## Minimum direct gap and effective hole mass for crystals that contain nitrogen

Calculations with PBE+D3(BJ) in CP2K 2026.2 provided the minimum direct gap and effective hole mass for the 15 crystals that contain nitrogen in the following table. All calculations use structures relaxed beforehand with PBEsol. Unlike the other columns, the mean atomic mass follows from the formula alone and was not calculated.

| crystal | mean atomic mass (u) | minimum direct gap (eV) | hole mass (mₑ) |
|---|---|---|---|
| CsCNO (Pnma) | 43.7 | 4.57 | 3.22 |
| Si5GeN8 (Cc) | 23.2 | 4.32 | 1.46 |
| Al2GaB3N6 (Cm) | 20.0 | 4.20 | 0.80 |
| AlN (wurtzite) | 20.5 | 4.19 | 0.67 |
| AlGaB2N4 (Cm) | 21.8 | 4.02 | 0.69 |
| CsTeCN (Pnma) | 71.6 | 3.07 | 1.60 |
| Zn2SiGeN4 (Pc) | 35.9 | 2.76 | 0.73 |
| Li3N (P6_3/mmc) | 8.7 | 2.20 | 1.15 |
| SiGe5N8 (F-43m) | 35.9 | 1.98 | 0.72 |
| Al2B2PN3 (Pm) | 18.6 | 1.64 | 0.39 |
| Ga5InN6 (Cm) | 45.6 | 1.28 | 0.39 |
| SiGeSnN4 (Cm) | 39.4 | 1.26 | 0.68 |
| Ga2InN3 (R3) | 49.4 | 0.86 | 0.28 |
| AlGaInN3 (P3m1) | 42.3 | 0.80 | 0.57 |
| Li2Mg2PN (R3m) | 17.9 | 0.50 | 0.33 |

At 3.22 mₑ, the effective hole mass of CsCNO is the largest in the table, while Ga2InN3 has the smallest, 0.28 mₑ. Crystals with a larger effective hole mass mostly have a larger minimum direct gap as well.

One case against the tendency: Li3N, with a larger effective hole mass than AlN (1.15 mₑ against 0.67 mₑ), has a minimum direct gap of 2.20 eV, which is smaller than the 4.19 eV of AlN. CsTeCN and Al2GaB3N6 also depart from the tendency. The effective hole mass of CsTeCN is larger (1.60 mₑ versus 0.80 mₑ), but its minimum direct gap of 3.07 eV is smaller than the 4.20 eV of Al2GaB3N6. With almost equal effective hole mass, 0.69 mₑ for AlGaB2N4 and 0.68 mₑ for SiGeSnN4, the two differ clearly in minimum direct gap: 4.02 eV against 1.26 eV.